Volume per atom and formation energy of crystals that contain lutetium, computed values

Listed here are 18 crystals that contain lutetium together with their volume per atom and formation energy, which were computed with SevenNet-l3i5 using SevenNet. The column of mean atomic masses is taken from the formulas and does not come from the calculations.

```
crystal,volume per atom (Å³),formation energy (eV/atom),mean atomic mass (u)
LuYAl2O6 (P4/mmm),10.1,-3.1663,41.4
LaLuAl2O6 (R32),10.6,-3.2869,46.4
LuYMgO4 (I4mm),12.0,-3.0729,50.3
Lu2AlGaO6 (Cm),12.0,-2.9085,54.3
LuNbO4 (P2_1),12.0,-3.0519,55.3
LuGaO3 (C2/m),12.3,-2.6551,58.5
LuGaO3 (Pnma),10.9,-2.7451,58.5
LuTaGe2O6 (P4/mmm),13.7,-1.9202,59.7
La2LuYO6 (Cm),15.2,-3.4581,63.8
LaLuGa2S6 (P4/mmm),20.7,-0.8559,64.6
La3LuCl4O4 (I4mm),19.2,-3.1539,66.5
LuTaO4 (P-4m2),11.2,-3.0918,70.0
Ba2LuAg3O6 (P4/mmm),17.4,-1.5614,72.4
Lu2O3 (Ia-3),13.9,-3.7039,79.6
LuNi2 (cubic Laves),14.6,-0.5322,97.5
CsRbLu2Se4 (P1),31.0,-1.7061,110.5
LuRe2SiC (Cmcm),15.4,-0.4495,117.5
Lu2BiN (P4/nmm),21.9,-1.3013,143.2
```

- Of all the crystals in the table, CsRbLu2Se4 shows the largest volume per atom (31.0 Å³) and LuYAl2O6 the smallest (10.1 Å³).
- There is a general tendency for the mean atomic mass to be higher in crystals whose volume per atom is larger.
- The tendency does not hold for every pair. LaLuGa2S6 has the larger volume per atom (20.7 Å³ against 14.6 Å³ for LuNi2), yet its mean atomic mass of 64.6 u is lower than that of LuNi2, at 97.5 u.